Crystals that contain selenium and their density of states near the Fermi level and net spin moment per atom

Here we look at 12 crystals that contain selenium. For each one, r2SCAN+rVV10 calculations in VASP gave the density of states near the Fermi level and net spin moment per atom shown in the table. All structures had first been relaxed with a separate method, rev-vdW-DF2.

```
crystal           DOS within 0.2 eV of the Fermi level (states/eV per atom)  net moment per atom (μB)
FeSe (rock salt)                                                      1.488                      1.82
FeNiTeSe (Pmm2)                                                       0.961                      0.79
FeSe (wurtzite)                                                       0.901                      1.32
FeCuTeSe (Pmm2)                                                       0.488                      0.94
VPtTe2Se2 (P2/m)                                                      0.487                      0.28
VSnSe2S2 (Pm)                                                         0.437                      0.15
VReSe2S2 (P-6m2)                                                      0.426                      0.23
VPt2Se6 (P-3m1)                                                       0.388                      0.15
ReWSe4 (P-6m2)                                                        0.359                      0.17
VGe2SbSe5 (P3m1)                                                      0.325                      0.23
VSn2SeS5 (P3m1)                                                       0.197                      0.11
VMoTe2Se2 (P3m1)                                                      0.113                      0.16
```

Start with the extremes: the net spin moment per atom is largest for FeSe (rock salt), at 1.82 μB, and smallest for VSn2SeS5, at 0.11 μB. Crystals with a higher density of states near the Fermi level mostly have a larger net spin moment per atom as well. VGe2SbSe5 and VSnSe2S2 break the rule: VSnSe2S2 has a higher density of states near the Fermi level (0.437 states/eV per atom against 0.325 states/eV per atom) and still a smaller net spin moment per atom (0.15 μB against 0.23 μB). Take the 4 crystals that contain iron. Their mean net spin moment per atom is 1.22 μB, against 0.18 μB for the others.